**Table of mean nearest-neighbour distance, transverse speed of sound, elastic constant C12 and density for crystals of space group R-3m**

All entries in the table come from SevenNet-0 calculations in SevenNet and give the mean nearest-neighbour distance, transverse speed of sound, elastic constant C12 and density of 17 crystals of space group R-3m.

| crystal | mean nearest-neighbour distance (Å) | transverse speed of sound (km/s) | C12 (GPa) | density (g/cm³) |
|---|---|---|---|---|
| LiSbSe2 | 2.85 | 1.8 | 29.7 | 5.05 |
| Ge3Sn3N8 | 2.06 | 3.5 | 116.1 | 6.80 |
| Cs4TiGeCl12 | 2.66 | 0.9 | 7.5 | 3.00 |
| Ni3Ir | 2.51 | 2.4 | 211.7 | 12.62 |
| Mg2GaIn3O8 | 2.07 | 3.1 | 102.3 | 5.51 |
| Zr2SN | 2.40 | 3.0 | 102.8 | 6.18 |
| WB3 | 1.88 | 3.5 | 241.0 | 9.61 |
| ZnBeS2 | 2.39 | 3.0 | 38.4 | 3.99 |
| TiSn3Te8 | 2.85 | 0.7 | 10.5 | 5.87 |
| TaV2Co6Ni3 | 2.46 | 2.5 | 206.8 | 9.84 |
| Hf6AlC7 | 2.29 | 3.5 | 157.4 | 11.48 |
| BaPbF6 | 2.20 | 1.5 | 43.0 | 5.71 |
| FeNi2Pt | 2.54 | 2.3 | 213.8 | 12.29 |
| Nb2Mn3Mo | 2.62 | 2.2 | 166.7 | 8.55 |
| YScTe2 | 2.97 | 1.9 | 34.8 | 5.87 |
| Mg2SeS | 2.67 | 3.0 | 49.1 | 3.41 |
| ZrAlC2 | 2.24 | 4.6 | 159.7 | 5.12 |

In most cases, the higher the elastic constant C12, the higher the density. Exceptions exist. One is Mg2SeS, whose elastic constant C12 of 49.1 GPa is higher than the 10.5 GPa of TiSn3Te8, while its density of 3.41 g/cm³ is lower than the 5.87 g/cm³ of TiSn3Te8.